**Data set of density and volume per atom for crystals of space group R-3m**

Here you will find calculated values of the density and volume per atom for 14 crystals of space group R-3m. The calculations were done with PBE in VASP. The mean atomic mass depends only on the formula and is listed for reference, not as a calculated result.

| crystal | density (g/cm³) | mean atomic mass (u) | volume per atom (Å³) |
|---|---|---|---|
| BaBi | 7.011 | 173 | 41.01 |
| Pb3F2 | 7.867 | 132 | 27.85 |
| InSb2 | 6.417 | 119 | 30.91 |
| BaCd3Se4 | 6.439 | 99 | 25.48 |
| Sr | 2.583 | 88 | 56.32 |
| Sb3S2 | 5.328 | 86 | 26.77 |
| Ge3N | 4.830 | 58 | 19.93 |
| Cd3O4 | 6.968 | 57 | 13.66 |
| TaAl3O | 4.500 | 56 | 20.51 |
| Si2Br | 2.963 | 45 | 25.42 |
| As2F3 | 5.040 | 41 | 13.63 |
| Ge2F3 | 4.172 | 40 | 16.10 |
| CoC | 7.351 | 35 | 8.01 |
| SiO2 | 3.134 | 20 | 10.61 |

Looking at the mean atomic mass and the volume per atom side by side, the two tend to rise together. Not every pair follows the trend. Pb3F2, whose mean atomic mass is higher than that of Sr (132 u versus 88 u), has a volume per atom of 27.85 Å³, which is smaller than the 56.32 Å³ found for Sr. Another case is Ge3N, whose mean atomic mass of 58 u is higher than the 45 u of Si2Br, while its volume per atom, 19.93 Å³, is smaller than the 25.42 Å³ of Si2Br. The largest volume per atom in the table belongs to Sr, at 56.32 Å³. The smallest belongs to CoC, at 8.01 Å³.